# Table of defect formation energy, maximum shift of a host atom and outward shift of the neighbours for point defects in crystals that contain silicon

Listed are 14 point defects in crystals that contain silicon with their defect formation energy, maximum shift of a host atom and outward shift of the neighbours, all calculated with MACE-MPA-0+D3(BJ) as implemented in MACE.

| crystal | crystal structure | defect | defect formation energy (eV) | max. shift of a host atom (Å) | mean outward shift of neighbours (Å) |
|---|---|---|---|---|---|
| Sc2Si2O7 | C2/m | Sc-on-Si antisite, cell of 33 atoms | 1.76 | 0.411 | 0.256 |
| Cs2SiAs2 | Ibam | As-on-Si antisite, cell of 30 atoms | 1.22 | 0.190 | 0.148 |
| Mg2SiGeO6 | R3 | Ge vacancy, cell of 39 atoms | 11.23 | 0.293 | 0.144 |
| Li4Cd2SiGeO8 | Pm | Cd vacancy (site 1 of 2), cell of 31 atoms | 5.16 | 0.241 | 0.143 |
| SiO2 | I4_1/amd | Si vacancy, cell of 29 atoms | 13.60 | 0.223 | 0.112 |
| Si5GeN8 | Pm | Ge-on-Si antisite (site 2 of 5), cell of 28 atoms | 2.43 | 0.092 | 0.077 |
| Si3Ge3N8 | Pm | Si vacancy (site 2 of 3), cell of 27 atoms | 11.67 | 0.162 | 0.036 |
| Fe4Si3Ge | R3 | Si-on-Fe antisite (next to 6 Fe, 1 Ge and 6 Si), cell of 32 atoms | 1.14 | 0.199 | 0.030 |
| SiGe4SnN8 | R3m | N vacancy (next to 2 Ge, 1 Si and 1 Sn), cell of 27 atoms | 2.61 | 0.402 | -0.024 |
| TiPtSi | Pnma | Ti vacancy, cell of 23 atoms | 3.44 | 0.106 | -0.030 |
| Co3IrSi4 | R3 | Co-on-Ir antisite, cell of 32 atoms | 0.02 | 0.091 | -0.053 |
| Zr2SiGeO8 | Cmm2 | O vacancy (site 3 of 4), cell of 23 atoms | 4.84 | 0.655 | -0.061 |
| Si2GeSnO8 | Cmm2 | O vacancy (next to 1 Ge, 1 Si and 1 Sn), cell of 23 atoms | 5.19 | 0.467 | -0.069 |
| Si2GeO6 | C2 | Ge vacancy, cell of 35 atoms | 12.64 | 0.225 | -0.128 |

The table gives no sign of a systematic relation between defect formation energy and outward shift of the neighbours. The outward shift of the neighbours of the Sc-on-Si antisite in Sc2Si2O7, 0.256 Å, is the largest outward shift of the neighbours listed, while that of the Ge vacancy in Si2GeO6, -0.128 Å, is the smallest outward shift of the neighbours.